### Computed values of Debye temperature, Poisson's ratio and Young's modulus for crystals of space group Cm

Below are 18 crystals of space group Cm with their Debye temperature, Poisson's ratio and Young's modulus. All values are calculated, with SevenNet-l3i5+D3(BJ) in SevenNet 0.13.0.

| crystal | elastic Debye temperature (K) | Poisson's ratio | Young's modulus (GPa) |
|---|---|---|---|
| HfZn2SnO6 | 365.4 | 0.334 | 119.8 |
| Mg3Zn2CdTe6 | 173.8 | 0.364 | 34.6 |
| Y2HfTiO7 | 346.8 | 0.365 | 91.0 |
| Mg3Cd3Se2S4 | 329.0 | 0.296 | 90.7 |
| AlInO3 | 486.4 | 0.273 | 154.5 |
| Mg2Zn6TeSeS6 | 271.9 | 0.356 | 55.9 |
| Sc2AlGaS6 | 370.7 | 0.313 | 75.7 |
| AlGaIn2O6 | 428.0 | 0.359 | 136.3 |
| Cs3Rb5O4 | 105.0 | 0.354 | 10.2 |
| SiGe2Sn3N8 | 579.5 | 0.283 | 264.1 |
| AlInS3 | 316.7 | 0.317 | 68.5 |
| AlInSe3 | 225.1 | 0.329 | 52.6 |
| Mg5Zn3TeSeS6 | 270.1 | 0.369 | 46.5 |
| Sc2TaNbO8 | 437.2 | 0.364 | 131.2 |
| Mg8TeSeS6 | 290.6 | 0.366 | 43.9 |
| Mg4ZnCdTe6 | 169.9 | 0.369 | 31.6 |
| AlGa2InSb4 | 185.7 | 0.337 | 42.4 |
| Sc3AlInN5 | 706.0 | 0.262 | 297.4 |

The Debye temperature of Sc3AlInN5, 706.0 K, is the highest in the table, and that of Cs3Rb5O4, 105.0 K, is the lowest. As a rule, the Young's modulus and the Debye temperature rise together in this table, though not in every case. One deviation concerns Y2HfTiO7 and Sc2AlGaS6: with 91.0 GPa against 75.7 GPa, Y2HfTiO7 has the higher Young's modulus, yet its Debye temperature, 346.8 K, is lower than the 370.7 K of Sc2AlGaS6. Compared with Mg8TeSeS6, AlInSe3 is also out of line. Its Young's modulus is higher (52.6 GPa against 43.9 GPa), whereas its Debye temperature is lower (225.1 K against 290.6 K). For the crystals that contain scandium, 3 in all, the Debye temperature averages 504.6 K, while the others average 302.9 K.